The table lists the mean nearest-neighbour distance and density of 7 crystals of two elements, calculated with PBEsol+SOC in VASP.

```
crystal	structure	mean nearest-neighbour distance (Å)	density (g/cm³)
VSe	WC type	2.487	7.2
ZrSe	WC type	2.721	7.3
NbMo3	Fm-3m	2.741	10.0
ScAl2	cubic Laves	2.815	3.1
YAl2	cubic Laves	2.919	4.0
LaAl2	cubic Laves	3.013	4.9
SnPb	I-4m2	3.124	9.3
```

No crystal in the table exceeds the density of NbMo3 (10.0 g/cm³), and none falls below that of ScAl2 (3.1 g/cm³). Density and mean nearest-neighbour distance do not appear to be related in any clear way here.